This section collects minimum direct gap, mean nearest-neighbour distance and surface energy for 14 films that contain oxygen. The values are results of LDA calculations carried out with the unnamed code.

| crystal | crystal structure | film | minimum direct gap (eV) | mean nearest-neighbour distance (Å) | surface energy (J/m²) |
|---|---|---|---|---|---|
| ZrTi3O8(010) | Cmmm | 9.8 Å | 1.63 | 1.8928 | 1.08 |
| MgSiO3(11-20) | R-3 | 4.7 Å | 3.94 | 1.7473 | 1.64 |
| ZrSi3O8(010) | Cmmm | 9.4 Å | 2.23 | 1.7600 | 1.36 |
| La2YScO6(010) | Cm | 5.6 Å | 2.59 | 2.1281 | 1.29 |
| SnSiO4(010) | Cmmm | 9.6 Å | 1.54 | 1.8311 | 1.57 |
| Ga2O3(001) | C2/m | 11.2 Å | 1.31 | 1.8289 | 1.44 |
| LuTaO4(010) | Pc | 5.0 Å | 3.96 | 1.9353 | 0.98 |
| Bi2SeO2(100) | I4/mmm | 7.7 Å | 1.54 | 2.2940 | 0.72 |
| CeO2(100) | I4_1/amd | 4.2 Å | 1.72 | 2.1165 | 0.81 |
| ScInO3(10-11) | R-3 | 13.2 Å | 2.55 | 2.0175 | 1.89 |
| LaYO3(11-20) | P-3m1 | 3.8 Å | 2.91 | 2.1485 | 1.20 |
| YBiTeO2(100) | I4mm | 3.9 Å | 1.59 | 2.2879 | 0.79 |
| ScInCdO4(11-20) | R3m | 3.4 Å | 2.04 | 2.0197 | 1.05 |
| SiGeN2O(100) | P2_1 | 14.3 Å | 3.25 | 1.6747 | 1.92 |

There is a general tendency for the mean nearest-neighbour distance to be smaller in crystals whose surface energy is higher. An exception is found in La2YScO6(010) and LuTaO4(010). The surface energy is 1.29 J/m² for La2YScO6(010) and 0.98 J/m² for LuTaO4(010), so La2YScO6(010) has the higher surface energy, while its mean nearest-neighbour distance, 2.1281 Å, is larger than that of LuTaO4(010), 1.9353 Å.